### Formation energy and mean nearest-neighbour distance of crystals that contain germanium

The table that follows gathers 11 crystals that contain germanium together with their formation energy and mean nearest-neighbour distance. The values are not measured but calculated, with PBE+rVV10L as implemented in VASP.

| crystal | structure | formation energy (eV/atom) | mean nearest-neighbour distance (Å) |
|---|---|---|---|
| Hf2NbWGe8 | Pmmm | −0.2423 | 2.7881 |
| Ta2NbWGe8 | Pmmm | −0.1920 | 2.7592 |
| CaLi4CdGe2 | R-3m | −0.3301 | 2.7279 |
| NbWMo2Ge8 | Pmmm | −0.1678 | 2.7115 |
| WGe2 | I4/mmm | 0.0342 | 2.6996 |
| Hf3Ge4Sn | P-43m | 0.3910 | 2.6538 |
| V3Ge4Sn | P-43m | 0.7586 | 2.4827 |
| ZnGeAs2 | R3m | −0.0745 | 2.4452 |
| GeP3 | R-3m | −0.0315 | 2.2995 |
| Hf3GeO8 | C2/m | −3.0887 | 1.9905 |
| Si5GeN8 | I-4 | −0.9166 | 1.7558 |

The formation energy ranges from −3.0887 eV/atom for Hf3GeO8 to 0.7586 eV/atom for V3Ge4Sn. I have looked for a pattern linking formation energy and mean nearest-neighbour distance in these data and found none that is clear. The mean formation energy is −0.9800 eV/atom for the 3 crystals that contain hafnium and −0.1150 eV/atom for all the others.